### Crystals of space group P6/mmm: volume per atom and density

Here we list 11 crystals of space group P6/mmm together with their volume per atom and density. The values are results of PBEsol calculations that we run in VASP. The column for mean atomic mass comes from the formula alone. Whether all of these crystals can be made remains open, since calculations of this kind do not show it. Some exist only on paper.

```
crystal	volume per atom (Å³)	density (g/cm³)	mean atomic mass (u)
BaZrIr6Si4	16.4	12.64	124.52
MgGa6Fe6	13.4	7.44	59.82
YbPd5	17.1	11.38	117.53
FeB2	7.1	6.08	25.82
LuCu5	14.0	9.74	82.12
LaYRu6Sn4	19.3	9.38	109.09
HfC2	9.3	12.07	67.50
LaAg3B2	15.5	8.66	80.69
NdPt5	18.0	17.24	186.61
Cu2W	12.8	13.50	103.64
SrTiRu6Si4	15.6	7.58	71.19
```

In most cases, a higher mean atomic mass goes together with a larger volume per atom. The tendency does not hold for Cu2W and SrTiRu6Si4. With 103.64 u against 71.19 u, Cu2W has the higher mean atomic mass, yet its volume per atom (12.8 Å³) is smaller than that of SrTiRu6Si4 (15.6 Å³). Of all crystals in the table, LaYRu6Sn4 has the largest volume per atom (19.3 Å³) and FeB2 the smallest (7.1 Å³).